**Volume per atom and minimum direct gap across crystals of space group Amm2 that contain germanium**

The volume per atom and minimum direct gap below were calculated for 8 crystals of space group Amm2 that contain germanium with r2SCAN, using the unnamed plane-wave code. The mean atomic mass is not a calculated result but follows from the formula.

| crystal | volume per atom (Å³) | mean atomic mass (u) | minimum direct gap (eV) |
|---|---|---|---|
| Si5Ge | 20.537 | 36 | 0.762 |
| SiGe | 21.363 | 50 | 0.816 |
| Si7Ge | 20.443 | 34 | 0.845 |
| GeP2H5CI3 | 25.808 | 44 | 1.521 |
| GePN3 | 11.758 | 29 | 1.591 |
| MgZnGe4O10 | 10.620 | 34 | 2.858 |
| ZrGePb2O6 | 13.757 | 67 | 3.090 |
| Zr2HfGeO8 | 11.011 | 47 | 3.304 |

Zr2HfGeO8 has the largest minimum direct gap in the table, 3.304 eV, and Si5Ge the smallest minimum direct gap, 0.762 eV. A larger minimum direct gap tends to go with a smaller volume per atom. One exception is GeP2H5CI3 compared with Si5Ge: a larger minimum direct gap (1.521 eV against 0.762 eV), but a larger volume per atom (25.808 Å³ against 20.537 Å³). Mean minimum direct gap: 3.084 eV for the 3 crystals that contain oxygen, 1.107 eV for the others.